The outward shift of the neighbours, density of states near the Fermi level and maximum shift of a host atom of 16 point defects in crystals that contain carbon are given in the table. All of them were obtained from calculations with r2SCAN in VASP 6.6.1.

\begin{tabular}{lrrrrr}
\hline
crystal & crystal structure & defect & mean outward shift of neighbours (Å) & DOS within 0.4 eV of the Fermi level (states/eV per atom) & max. shift of a host atom (Å) \\
\hline
SiC & Imm2 & C vacancy (site 2 of 3), cell of 29 atoms & -0.277 & 0.12 & 0.903 \\
Si11C & Pm & Si vacancy (site 8 of 11), cell of 23 atoms & 0.234 & 0.05 & 0.706 \\
Si5C3 & P3m1 & Si-on-C antisite (site 2 of 3), cell of 32 atoms & 0.267 & 0.13 & 0.642 \\
MoSi2C3 & P3m1 & C-on-Mo antisite (site 1 of 2), cell of 48 atoms & -0.414 & 0.24 & 0.572 \\
Ge3C & P-6m2 & Ge vacancy (site 3 of 3), cell of 31 atoms & -0.443 & 0.20 & 0.467 \\
Si4GeC3 & Pmm2 & Ge-on-Si antisite (next to 2 C), cell of 32 atoms & 0.088 & 0.08 & 0.426 \\
MoSi3C4 & P3m1 & Si-on-Mo antisite, cell of 32 atoms & -0.149 & 0.21 & 0.178 \\
Zr6CN5 & P-3m1 & Zr vacancy (site 3 of 3), cell of 35 atoms & 0.097 & 0.26 & 0.105 \\
ZrNbC2 & R-3m & Zr vacancy, cell of 27 atoms & 0.065 & 0.23 & 0.093 \\
Hf2SnC & P6\_3/mmc & Sn-on-Hf antisite, cell of 32 atoms & 0.077 & 0.31 & 0.086 \\
TaNbC2 & P2/m & C vacancy (site 3 of 4), cell of 23 atoms & 0.055 & 0.34 & 0.072 \\
TiC & rock salt & Ti vacancy, cell of 31 atoms & 0.066 & 0.23 & 0.066 \\
Zr2SnC & P6\_3/mmc & Sn vacancy, cell of 31 atoms & -0.009 & 0.43 & 0.061 \\
Hf4CN3 & I4/mmm & N vacancy (site 1 of 2), cell of 31 atoms & 0.040 & 0.28 & 0.049 \\
TaWMo2C4 & P3m1 & C vacancy (next to 6 Mo), cell of 31 atoms & 0.027 & 0.34 & 0.048 \\
HfTa2C3 & I4/mmm & Ta-on-Hf antisite, cell of 30 atoms & -0.028 & 0.28 & 0.029 \\
\hline
\end{tabular}

Of the crystals in the table, the Sn vacancy in Zr2SnC has the highest density of states near the Fermi level (0.43 states/eV per atom) and the Si vacancy in Si11C the lowest density of states near the Fermi level (0.05 states/eV per atom). The density of states near the Fermi level and the maximum shift of a host atom mostly move in opposite directions here, with a higher density of states near the Fermi level usually meaning a smaller maximum shift of a host atom.

An example that does not fit is the C-on-Mo antisite in MoSi2C3, whose density of states near the Fermi level of 0.24 states/eV per atom is higher than the 0.21 states/eV per atom of the Si-on-Mo antisite in MoSi3C4, while its maximum shift of a host atom, at 0.572 Å, is larger than the 0.178 Å of the Si-on-Mo antisite in MoSi3C4. Averaged over the 6 crystals that contain silicon, the density of states near the Fermi level is 0.14 states/eV per atom. For the remaining crystals the mean is 0.29 states/eV per atom.